The table lists the work function and density of states near the Fermi level of 17 films that contain silicon, calculated with RPBE in VASP 6.6.1. Crystal structures were taken from earlier PBE relaxations.

| crystal | crystal structure | film | work function (eV) | DOS within 0.2 eV of the Fermi level (states/eV per atom) |
|---|---|---|---|---|
| FeSi2(111) | fluorite | 12.4 Å | 4.905 | 0.814 |
| PtSi(010) | Pnma | 7.3 Å | 4.773 | 0.398 |
| Pt2SiGe(100) | Pmma | 9.9 Å | 4.562 | 0.182 |
| HfNi2Si2(100) | I4/mmm | 5.6 Å | 4.473 | 0.777 |
| MoSiC2(11-20) | R3m | 9.3 Å | 4.428 | 0.465 |
| HfCoNiSi2(100) | I-4m2 | 7.5 Å | 4.319 | 0.788 |
| VW2Si6(001) | Fmmm | 20.4 Å | 4.210 | 0.462 |
| Ni2SiGe(010) | Pmc2_1 | 17.3 Å | 4.171 | 0.440 |
| TiMoSi4(110) | F222 | 6.1 Å | 4.138 | 0.609 |
| SiGe2Pb(11-20) | R3m | 6.3 Å | 4.078 | 0.273 |
| NbSi2(0001) | P6_422 | 13.2 Å | 3.931 | 0.687 |
| ZrNbSiB(11-20) | R3m | 6.8 Å | 3.901 | 0.763 |
| TiSi(100) | Cmmm | 3.6 Å | 3.597 | 1.120 |
| TiSi2(001) | Fddd | 10.7 Å | 3.560 | 0.584 |
| ZrTiSi4(110) | F222 | 4.3 Å | 3.451 | 0.450 |
| LaNiSi(100) | I4_1md | 10.5 Å | 3.254 | 0.774 |
| BaSi2(11-20) | CdI2 type | 6.1 Å | 3.112 | 0.578 |

No clear trend connects work function with density of states near the Fermi level in this set. TiSi(100) and TiSi2(001) nearly match in work function (3.597 eV, 3.560 eV) but not in density of states near the Fermi level (1.120 states/eV per atom, 0.584 states/eV per atom).